### Table: mean nearest-neighbour distance and formation energy of crystals that contain zirconium

Values of mean nearest-neighbour distance and formation energy were calculated for 11 crystals that contain zirconium using PBEsol in Quantum ESPRESSO 7.5 and are tabulated here.

```
crystal     structure  mean nearest-neighbour distance (Å)  formation energy (eV/atom)
Y2ZrO5           C2/c                                 2.11                       -3.58
Zr2HfTiO8       P-42m                                 1.99                       -3.44
Zr3HfSe8         C2/c                                 2.63                       -1.21
Zr2N           rutile                                 2.25                       -1.41
ZrHfS4         P2_1/c                                 2.50                       -1.51
ZrSi2GeO8        P3m1                                 1.67                       -2.54
ScZr3N           Cmcm                                 2.37                       -0.82
ZrNbCN            R3m                                 2.23                       -1.23
ZrHfRu2Sb2        R3m                                 2.70                       -0.54
ZrHfGe2O8         I-4                                 1.84                       -2.70
Zr2In3Au3        Amm2                                 2.91                       -0.37
```

At -0.37 eV/atom, the formation energy of Zr2In3Au3 is the highest in the set. The formation energy of Y2ZrO5, -3.58 eV/atom, is the lowest. Ranked by formation energy, the crystals largely follow the same ranking in mean nearest-neighbour distance, but the match is not exact.

One exception is ZrSi2GeO8 compared with Y2ZrO5. Its formation energy of -2.54 eV/atom exceeds the -3.58 eV/atom of Y2ZrO5, while its mean nearest-neighbour distance of 1.67 Å is smaller than the 2.11 Å of Y2ZrO5. A further case concerns ZrNbCN and ZrHfS4. Here ZrNbCN has the higher formation energy, -1.23 eV/atom against -1.51 eV/atom for ZrHfS4, and its mean nearest-neighbour distance (2.23 Å) is still smaller than that of ZrHfS4 (2.50 Å). Splitting the table, the 4 crystals that contain oxygen give a mean formation energy of -3.06 eV/atom and the others a mean of -1.01 eV/atom.

Calculations of this kind do not show whether all of these crystals can be made. Some of them exist only on paper.